Table of crystals of space group C2/m with bulk modulus, mean nearest-neighbour distance and Young's modulus

The numbers below are calculated, not measured: bulk modulus, mean nearest-neighbour distance and Young's modulus for 10 crystals of space group C2/m, obtained with MACE-MPA-0 in MACE. Not every crystal in this list can necessarily be made. Calculations of this kind cannot show that, and some of the entries exist only on paper.

| crystal | bulk modulus (GPa) | mean nearest-neighbour distance (Å) | Young's modulus (GPa) |
|---|---|---|---|
| Nb3W4 | 289 | 2.7862 | 261.9 |
| CuAu2Pt3 | 195 | 2.7240 | 130.2 |
| ZnTl2SnS4 | 24 | 2.6886 | 34.1 |
| Zn6Se5S | 72 | 2.6150 | 93.1 |
| Ni2Au | 157 | 2.5772 | 140.9 |
| ZrHfSn2O8 | 185 | 2.0961 | 230.3 |
| Sc4GeO8 | 116 | 1.9876 | 137.7 |
| ZrV3O8 | 212 | 1.9417 | 239.8 |
| Al2InCu3O6 | 142 | 1.9086 | 151.6 |
| ScInSi2O7 | 151 | 1.7290 | 171.7 |

In this set, Nb3W4 has the highest bulk modulus, 289 GPa, and ZnTl2SnS4 the lowest, 24 GPa. On the whole, bulk modulus and Young's modulus rise together here. Where the bulk modulus is higher, the Young's modulus is usually higher as well. For CuAu2Pt3 and Al2InCu3O6, the bulk modulus is 195 GPa and 142 GPa, and the Young's modulus is 130.2 GPa and 151.6 GPa. Here the crystal with the higher bulk modulus has the lower Young's modulus, against the tendency.